## Crystals of space group I4mm that contain oxygen and their band gaps

Calculations with VASP at the G0W0@PBE level furnish the band gaps of the 17 crystals of space group I4mm that contain oxygen collected in the following table. Structural relaxation had been carried out in advance with PBEsol. The mean atomic mass is not a result of the calculations but follows directly from the chemical formula.

| crystal | band gap (eV) | mean atomic mass (u) |
|---|---|---|
| ScBiTeO2 | 1.51 | 83 |
| BaTiPbO4 | 3.14 | 65 |
| LaScPbO4 | 2.97 | 65 |
| LaAlPbO4 | 4.18 | 62 |
| SrLaInO4 | 4.43 | 58 |
| BaLaScO4 | 4.70 | 55 |
| SrLaGaO4 | 5.23 | 51 |
| BaSrTiO4 | 3.66 | 48 |
| RbLaTiO4 | 4.61 | 48 |
| ZrTiSn2O6 | 2.12 | 47 |
| SrLaAlO4 | 5.08 | 45 |
| RbYTiO4 | 4.50 | 41 |
| LaMgScO4 | 4.33 | 39 |
| Li2TaNbO6 | 3.58 | 38 |
| KNa2AgO2 | 3.51 | 37 |
| KNa2CuO2 | 3.35 | 30 |
| NaLi2CuO2 | 4.16 | 22 |

As far as these crystals are concerned, the band gap and the mean atomic mass seem to vary independently. LaAlPbO4 and NaLi2CuO2 have almost the same band gap (4.18 eV and 4.16 eV), but clearly different mean atomic masses: 62 u and 22 u.

These results do not show that all of the crystals can be made. Some of them have so far been described only on paper.